I ran PBE+D3(BJ) calculations in the unnamed code for 9 sheets that contain selenium, and the table gives the ionisation energy, energy above the bulk and minimum direct gap that came out of them.

```
crystal           form  ionisation energy (eV)  energy above the bulk (J/m²)  minimum direct gap (eV)
GeAsSe        2 layers                   5.573                          0.38                      1.7
GeSn2Se6  single layer                   5.816                          0.36                      0.8
MgSbSe3       2 layers                   5.915                          0.37                      1.1
WSe2          2 layers                   4.923                          0.61                      1.6
Ga3SeS2       2 layers                   5.716                          0.31                      1.8
MoSe2         4 layers                   4.929                          0.58                      1.5
Bi2TeSe2      2 layers                   5.502                          0.43                      0.7
Ga3InSe4      2 layers                   5.567                          0.31                      1.3
PtSnSe4       3 layers                   5.289                          0.44                      0.5
```

A higher ionisation energy usually goes with a lower energy above the bulk here. The tendency does not hold for MgSbSe3 and Ga3InSe4. The ionisation energy of MgSbSe3 is 5.915 eV and that of Ga3InSe4 is 5.567 eV, but the energy above the bulk of MgSbSe3, 0.37 J/m², is higher than the 0.31 J/m² of Ga3InSe4.